### Data for crystals that contain lithium: elastic constant C12 and maximum zone-centre phonon frequency without LO shift

I used UPET with PET-OMAD-S to calculate the elastic constant C12 and maximum zone-centre phonon frequency without LO shift of 16 crystals that contain lithium. The table collects the results.

| crystal | structure | C12 (GPa) | max. phonon at Γ, no LO shift (cm⁻¹) |
|---|---|---|---|
| Li2CuS2 | P-4m2 | 24 | 465.32 |
| LiAuSe | P4/mmm | 42 | 319.23 |
| LiAu3 | Cu3Au type | 99 | 288.46 |
| LiTaO3 | R3c | 51 | 891.48 |
| LiGa2Pt | Heusler | 110 | 344.46 |
| LiCuSb | P6_3mc | 54 | 292.67 |
| LiIn2Ir | Heusler | 100 | 318.89 |
| Li4Au2SnPb | R3m | 42 | 337.02 |
| LiCu2Ge | Heusler | 92 | 404.67 |
| LiMgSb | half-Heusler | 24 | 273.04 |
| LiIn2Ru | Heusler | 91 | 341.70 |
| NaLiSc2S4 | P4/mmm | 32 | 387.38 |
| SrLi4Se2I2 | P4/mmm | 19 | 408.67 |
| Li3Bi | Fm-3m | 23 | 321.11 |
| LiBr | rock salt | 18 | 175.36 |
| KLiCdTe2 | I-4m2 | 6 | 283.67 |

I see no clear relation between the maximum zone-centre phonon frequency without LO shift and the elastic constant C12 in this table.

These results say nothing about whether each crystal can be made. Some of the crystals have so far been described only on paper.